Change in volume per atom and distance to the site's neighbours across magnesium-doped crystals

The numbers below are calculated, not measured. They give change in volume per atom and distance to the site's neighbours for 10 magnesium-doped crystals, from PBEsol runs in the unnamed code.

```
crystal    crystal structure                                                             defect  change in volume (%)  mean distance to neighbours (Å)
Ga3InAs4               P-43m                                         Mg-doped, cell of 32 atoms                -0.543                            2.541
Si2Ge3Sn                P3m1                                         Mg-doped, cell of 48 atoms                -0.894                            2.534
Si9Ge                    R3m                                         Mg-doped, cell of 40 atoms                 1.250                            2.574
InCuSe2                I-42d                                         Mg-doped, cell of 32 atoms                -0.787                            2.569
Cd6Se5S                   R3                                         Mg-doped, cell of 24 atoms                -0.604                            2.570
AgPtBi2                P-3m1                                         Mg-doped, cell of 36 atoms                -0.923                            2.845
LiH                rock salt                                         Mg-doped, cell of 54 atoms                 1.603                            1.970
InAuGe2N4                I-4                                         Mg-doped, cell of 32 atoms                -0.614                            2.153
ZnAgPt2                 Pmmm  Mg-doped, +1% biaxial strain in the (100) plane, cell of 32 atoms                 0.011                            2.791
Si2Sn                   P3m1                                         Mg-doped, cell of 48 atoms                 1.046                            2.606
```

The change in volume per atom ranges from -0.923 % for Mg-doped AgPtBi2 to 1.603 % for Mg-doped LiH. I looked for a relation between distance to the site's neighbours and change in volume per atom. In this table there isn't a clear one. A similar distance to the site's neighbours doesn't mean a similar change in volume per atom. Mg-doped Si9Ge has 2.574 Å and Mg-doped InCuSe2 has 2.569 Å, yet their changes in volume per atom are 1.250 % and -0.787 %.